# Calculated maximum zone-centre phonon frequency without LO shift, mean nearest-neighbour distance, elastic constant C44 and bulk modulus of crystals that contain vanadium

This table collects calculated maximum zone-centre phonon frequency without LO shift, mean nearest-neighbour distance, elastic constant C44 and bulk modulus for 11 crystals that contain vanadium. All values come from SevenNet-l3i5 calculations carried out in SevenNet.

| crystal | structure | max. phonon at Γ, no LO shift (cm⁻¹) | mean nearest-neighbour distance (Å) | C44 (GPa) | bulk modulus (GPa) |
|---|---|---|---|---|---|
| ScVSi2S2 | P4mm | 331.2 | 2.567 | 39 | 94 |
| Ba2HfVO6 | P4/mmm | 673.2 | 2.178 | 86 | 152 |
| VMn3N | Pm-3m | 649.7 | 2.006 | 70 | 153 |
| VFeIrGe | F-43m | 218.4 | 2.580 | 80 | 197 |
| VWSi3Ge | P4mm | 477.0 | 2.573 | 112 | 209 |
| NbVCo3Cu3 | P-4m2 | 264.6 | 2.525 | 49 | 216 |
| VMn2 | P6_3/mmc | 416.8 | 2.356 | 71 | 243 |
| Ta3V3C2N | P3 | 637.1 | 2.059 | 93 | 256 |
| V2MnRu | P4/mmm | 308.2 | 2.540 | 66 | 304 |
| Ta4VC5 | R-3m | 654.5 | 2.204 | 203 | 319 |
| VN | rock salt | 110.9 | 2.063 | 7 | 326 |

As a rule, though not without exceptions, the crystals whose elastic constant C44 is higher also have the higher maximum zone-centre phonon frequency without LO shift. One exception is VFeIrGe: its elastic constant C44 of 80 GPa is higher than the 39 GPa of ScVSi2S2, but its maximum zone-centre phonon frequency without LO shift, 218.4 cm⁻¹, is lower than that of ScVSi2S2, 331.2 cm⁻¹.